### Calculated density and band gap for crystals that contain magnesium

This table holds calculated density and band gap for 9 crystals that contain magnesium. The calculations used r2SCAN and were run in VASP. The mean atomic mass in the table is not a result of the calculations. It follows from the formula of each crystal.

```
crystal             structure  density (g/cm³)  mean atomic mass (u)  band gap (eV)
MgSn2Pb2Te5              P4mm            6.903                131.41          0.000
MgPbS2                   Pmmn            5.510                 73.91          1.455
MgAgP                  P4/nmm            5.128                 54.38          0.000
MgZn3O4                Pmc2_1            4.981                 35.56          1.770
Mg3Zn5CdSe9              P31m            4.608                 67.94          1.961
MgSnS2                   Pmmm            4.039                 51.78          0.000
Li2MgC2O6                 R-3            2.652                 14.38          5.197
KMgScN2                 P-4m2            2.364                 27.27          1.883
KMgH3        cubic perovskite            1.742                 13.29          3.186
```

Where the mean atomic mass is higher, the density is mostly higher too. Mg3Zn5CdSe9 does not follow this: its mean atomic mass is higher than that of MgAgP (67.94 u against 54.38 u), yet its density is lower (4.608 g/cm³ against 5.128 g/cm³). Although the atoms of Mg3Zn5CdSe9 are heavier, it is less dense than MgAgP. The reason is the volume per atom: 24.485 Å³ for Mg3Zn5CdSe9 against 17.608 Å³ for MgAgP. At the top of the density range is MgSn2Pb2Te5 with 6.903 g/cm³, and at the bottom is KMgH3 with 1.742 g/cm³.